**Computed band gap and formation energy for crystals that contain copper**

Listed below are 6 crystals that contain copper with their band gap and formation energy, each worked out in GPAW with r2SCAN.

```
crystal,structure,band gap (eV),formation energy (eV/atom)
CuAgSnBi,P3m1,0.0,0.090
AlGaCu2Te2Se2,C2,0.9,-0.510
Zn3CuSiSn3P8,C2,0.0,-0.239
AlCuSe2,Pmn2_1,0.2,-0.671
InCu2BS4,I-4,1.5,-0.536
Cu4Ag5,I4/mmm,0.0,0.104
```

The formation energy and the band gap mostly pull in opposite directions here: a higher formation energy usually comes with a smaller band gap. AlGaCu2Te2Se2 goes against this: its formation energy is higher than that of AlCuSe2 (-0.510 eV/atom against -0.671 eV/atom), yet its band gap is larger (0.9 eV against 0.2 eV).